### Results for films with (0001) faces that contain titanium: work function, density of states near the Fermi level and mean nearest-neighbour distance

We calculated work function, density of states near the Fermi level and mean nearest-neighbour distance for 8 films with (0001) faces that contain titanium. The runs used PBEsol in GPAW. Results are in the table.

| crystal | crystal structure | film | work function (eV) | DOS within 0.2 eV of the Fermi level (states/eV per atom) | mean nearest-neighbour distance (Å) |
|---|---|---|---|---|---|
| TiTa(0001) | – | 9 Å, Ta at the surface | 5.050 | 1.75 | 2.862 |
| Ti3Ta2(0001) | – | 12 Å, Ta at the surface | 4.993 | 1.63 | 2.849 |
| Ti3Nb2(0001) | – | 12 Å, Nb at the surface | 4.855 | 1.75 | 2.871 |
| Ti3Al2(0001) | – | 12 Å, Al at the surface | 4.547 | 0.73 | 2.827 |
| HfTi3(0001) | P6_3/mmc | 4.7 Å | 4.029 | 1.56 | 2.657 |
| TiAg(0001) | – | 9 Å, Ag at the surface | 3.969 | 1.08 | 2.783 |
| Ti11Nb2(0001) | – | 12 Å, Nb at the surface | 3.442 | 1.03 | 2.620 |
| Ti(0001) | P6/mmm | 9.3 Å | 3.379 | 1.07 | 2.618 |

The work function of TiTa(0001) is the largest in the set (5.050 eV). The work function of Ti(0001) is the smallest (3.379 eV). Crystals with a larger mean nearest-neighbour distance mostly have a larger work function as well. Compare Ti3Nb2(0001) and TiTa(0001). Mean nearest-neighbour distance: 2.871 Å and 2.862 Å. Work function: 4.855 eV and 5.050 eV. So Ti3Nb2(0001) has the larger mean nearest-neighbour distance but the smaller work function.